## Work function and density of states near the Fermi level for a set of films that contain tungsten

Here are the work function and density of states near the Fermi level I calculated for 9 films that contain tungsten, using LDA as implemented in SIESTA. Before these calculations, the structures were relaxed with r2SCAN.

| crystal | crystal structure | film | work function (eV) | DOS within 0.2 eV of the Fermi level (states/eV per atom) |
|---|---|---|---|---|
| VW3(010) | Cmmm | 11.1 Å | 4.7 | 0.779 |
| WSiC2(11-20) | R3m | 9.3 Å | 4.8 | 0.399 |
| TiW3(100) | C2/m | 8.9 Å | 4.6 | 0.996 |
| NbWO4(100) | Cmmm | 7.0 Å | 5.4 | 0.766 |
| WGe2(101) | I4/mmm | 15.3 Å | 4.9 | 0.401 |
| Ti2TaW3(11-20) | P3m1 | 4.5 Å | 4.4 | 1.462 |
| IrW(100) | Pmma | 13.3 Å | 4.8 | 0.679 |
| TiWSi2(100) | Pmn2_1 | 7.9 Å | 4.4 | 0.760 |
| Ta4W(100) | I4/m | 10.9 Å | 3.9 | 1.044 |

The largest work function belongs to NbWO4(100) and the smallest work function belongs to Ta4W(100), with values of 5.4 eV and 3.9 eV. The density of states near the Fermi level and the work function broadly run against each other here, so that a higher density of states near the Fermi level usually comes with a smaller work function. Not every pair fits, though. NbWO4(100) has a density of states near the Fermi level of 0.766 states/eV per atom and WSiC2(11-20) one of 0.399 states/eV per atom, so NbWO4(100) is the one with the higher density of states near the Fermi level, and still its work function of 5.4 eV is larger than the 4.8 eV of WSiC2(11-20).